A table of maximum atomic spin moment and density for crystals of three elements

Each row is one of 14 crystals of three elements, with its maximum atomic spin moment and density as calculated with PBE in VASP.

\begin{tabular}{lrr}
\hline
crystal & max. spin moment of an atom (μB) & density (g/cm³) \\
\hline
EuAgO2 (R-3m) & 6.05 & 6.76 \\
VFeO4 (Cmcm) & 3.96 & 3.83 \\
Mn2FePt (P4/mmm) & 3.72 & 11.52 \\
CoPdPt (I4mm) & 2.01 & 14.16 \\
CoCuPt (half-Heusler) & 1.95 & 11.69 \\
Co2Ni9Pt (P-3m1) & 1.83 & 10.24 \\
TiFe3B4 (Pm) & 1.76 & 6.17 \\
NaVO2 (C2/m) & 1.61 & 4.20 \\
HfFe6Si6 (P6/mmm) & 1.24 & 7.10 \\
ScHfCo2 (Pm-3m) & 0.84 & 9.07 \\
CeIn5Rh (P4/mmm) & 0.69 & 8.07 \\
VWGe4 (F222) & 0.55 & 9.46 \\
La4Ni3O8 (I4/mmm) & 0.53 & 6.89 \\
HfCo6Ge6 (P6/mmm) & 0.00 & 9.35 \\
\hline
\end{tabular}

Nothing in the table has a density above that of CoPdPt, 14.16 g/cm³, or below that of VFeO4, 3.83 g/cm³. There is no obvious connection in this table between the density of a crystal and its maximum atomic spin moment. A pair worth pointing out is EuAgO2 and La4Ni3O8, whose density is nearly equal at 6.76 g/cm³ and 6.89 g/cm³ while their maximum atomic spin moment clearly isn't, at 6.05 μB and 0.53 μB.